The formation energy and mean nearest-neighbour distance shown for these 9 crystals of four elements are calculated values, obtained with PBE in GPAW. No calculation is behind the mean atomic mass. The formula of each crystal determines it.

```
crystal             formation energy (eV/atom)  mean nearest-neighbour distance (Å)  mean atomic mass (u)
MgCuPCl (I-4m2)                         -0.492                               2.4979                  38.6
Mn3CoNi2P3 (Amm2)                       -0.568                               2.2543                  48.2
BeCd2SeS2 (Imm2)                        -0.669                               2.2908                  62.8
Ta3VMo2C6 (Pm)                          -0.370                               2.1499                  71.5
TaGaGeC (P3m1)                           0.265                               2.2190                  83.8
AlIn2BiP2 (P3m1)                        -0.149                               2.5510                  87.9
InTlCo2Cu2 (P-6m2)                       0.328                               2.5482                  94.0
TaWSiGe (Pmm2)                          -0.056                               2.5895                 116.4
Zn2Hg2Te3Se (Pm)                        -0.338                               2.6627                 124.2
```

Across the table, formation energies run from -0.669 eV/atom for BeCd2SeS2 to 0.328 eV/atom for InTlCo2Cu2. In most rows, formation energy and mean atomic mass move together: a higher formation energy usually comes with a higher mean atomic mass. The rule does not hold for every pair. TaGaGeC has a higher formation energy than Zn2Hg2Te3Se (0.265 eV/atom against -0.338 eV/atom), yet a lower mean atomic mass (83.8 u against 124.2 u).